Crystals that contain lithium, with calculated mean nearest-neighbour distance, band gap and formation energy

Calculations with PBE in Quantum ESPRESSO gave the mean nearest-neighbour distance, band gap and formation energy of 13 crystals that contain lithium, which are collected in the table.

| crystal | mean nearest-neighbour distance (Å) | band gap (eV) | formation energy (eV/atom) |
|---|---|---|---|
| Li3Cd (Cu3Au type) | 2.974 | 0.00 | -0.171 |
| LiMg2Ge (F-43m) | 2.916 | 0.00 | -0.126 |
| K2LiP (Cmcm) | 2.868 | 0.92 | -0.398 |
| Li2AgSn (Heusler) | 2.827 | 0.00 | -0.314 |
| Na2LiScCl6 (Fm-3m) | 2.688 | 3.75 | -1.884 |
| NaLiS2 (P3m1) | 2.469 | 1.13 | -0.858 |
| LiBe2Ge2 (P4/nmm) | 2.402 | 0.00 | 0.006 |
| Li2ZnSnS4 (I-42m) | 2.397 | 1.71 | -0.905 |
| LiCo6P4 (P-6m2) | 2.256 | 0.00 | -0.630 |
| LiInO (P4/mmm) | 2.180 | 0.00 | -1.108 |
| Na2LiAgO2 (C2/c) | 2.127 | 1.65 | -1.024 |
| LiInO2 (P4/mmm) | 2.023 | 0.00 | -1.337 |
| CsLiSO4 (P6_3) | 1.805 | 5.44 | -1.898 |

A larger mean nearest-neighbour distance mostly goes together with a higher formation energy in this table. K2LiP and LiBe2Ge2 do not follow the tendency. The mean nearest-neighbour distance is 2.868 Å for K2LiP and 2.402 Å for LiBe2Ge2, so larger for K2LiP, while the formation energy of K2LiP (-0.398 eV/atom) is lower than that of LiBe2Ge2 (0.006 eV/atom). Another exception is found for Na2LiScCl6 and LiCo6P4. Although Na2LiScCl6 has the larger mean nearest-neighbour distance (2.688 Å, against 2.256 Å for LiCo6P4), its formation energy of -1.884 eV/atom is lower than that of LiCo6P4, which is -0.630 eV/atom.

Calculations of this kind do not show whether all of these crystals can be made, and some of them exist only on paper.